# Table of minimum direct gaps for crystals that contain silver

Calculations with HSE06@PBE in GPAW gave the minimum direct gaps shown here. The table contains 17 crystals that contain silver. The structures used here come from an earlier relaxation with r2SCAN. The mean atomic mass is not a result of the calculations. It follows from the formula.

| crystal | structure | minimum direct gap (eV) | mean atomic mass (u) |
|---|---|---|---|
| K4AgAuBi2 | C2/m | 1.666 | 109.9 |
| K2AgSbI6 | Fm-3m | 2.028 | 106.9 |
| Ag4TeSe | Pc | 0.513 | 106.3 |
| K2AgSbBr6 | Fm-3m | 2.718 | 78.7 |
| Ag2SnPbO4 | P-6m2 | 1.657 | 75.7 |
| AgSbS2 | C2/c | 2.317 | 73.4 |
| Cs2AgSbCl6 | Fm-3m | 3.334 | 70.8 |
| Ag2GePbO4 | Ama2 | 2.883 | 69.9 |
| InAgO2 | R-3m | 2.463 | 63.7 |
| Rb2LaAgCl6 | Fm-3m | 5.568 | 63.0 |
| Ag3SnP7 | P2_1/m | 1.294 | 59.9 |
| SrAgHS | P4/nmm | 2.358 | 57.1 |
| K2AgSbCl6 | Fm-3m | 3.339 | 52.1 |
| NaAgCl2 | P3m1 | 3.491 | 50.4 |
| NaAgF2 | P3m1 | 2.740 | 42.2 |
| K2AgSbF6 | Fm-3m | 4.251 | 42.2 |
| AgNO3 | R3m | 4.170 | 34.0 |

Among these crystals, the minimum direct gap is largest for Rb2LaAgCl6 (5.568 eV). It is smallest for Ag4TeSe (0.513 eV). As a rule, a higher mean atomic mass comes with a smaller minimum direct gap. The trend is clear but not strict.

K2AgSbBr6 and Ag3SnP7 form an exception. The mean atomic mass of K2AgSbBr6 is 78.7 u, against 59.9 u for Ag3SnP7. The minimum direct gap of K2AgSbBr6 is 2.718 eV, which is larger than the 1.294 eV of Ag3SnP7. In the series K2AgSbF6 4.251 eV, K2AgSbCl6 3.339 eV, K2AgSbBr6 2.718 eV, K2AgSbI6 2.028 eV, only one element changes, moving down its group. The minimum direct gap decreases every time.